For 10 point defects in crystals that contain zinc, outward shift of the neighbours and maximum gap near the Fermi level were calculated with r2SCAN using VASP 6.6.1. The results are listed below.

```
crystal      crystal structure                                                     defect  mean outward shift of neighbours (Å)  max. gap near the Fermi level (eV)
MgZn4O5                     Cm                  O vacancy (site 3 of 5), cell of 29 atoms                                -0.212                                 2.5
Zn2AlGa3O8                R-3m  O vacancy (next to 1 Al, 2 Ga and 1 Zn), cell of 27 atoms                                -0.084                                 2.1
MgZn2O3                 Cmc2_1        O vacancy (next to 3 Mg and 1 Zn), cell of 23 atoms                                -0.056                                 1.6
MgZnO2                     R3m        O vacancy (next to 3 Mg and 1 Zn), cell of 27 atoms                                -0.056                                 2.4
Cu2ZnSnS4                  I-4                        Cu-on-Zn antisite, cell of 32 atoms                                -0.043                                 0.5
Mg3ZnS3O                  Amm2                        Mg-on-Zn antisite, cell of 32 atoms                                 0.059                                 2.9
Zn2Pb6Se5S3                 Pm          Se-on-S antisite (next to 3 Zn), cell of 32 atoms                                 0.092                                 1.0
TiZn2O4                 P4_322                 Zn vacancy (6-fold site), cell of 27 atoms                                 0.115                                 3.0
ZnCO3                     R-3c                               Zn vacancy, cell of 39 atoms                                 0.131                                 4.5
ZnTe               zinc blende                        Te-on-Zn antisite, cell of 32 atoms                                 0.314                                 1.2
```

The data show no consistent pattern between outward shift of the neighbours and maximum gap near the Fermi level. Mean maximum gap near the Fermi level is 2.7 eV for the 7 crystals that contain oxygen and 0.9 eV for the rest. Values of maximum gap near the Fermi level range from 0.5 eV for the Cu-on-Zn antisite in Cu2ZnSnS4 to 4.5 eV for the Zn vacancy in ZnCO3.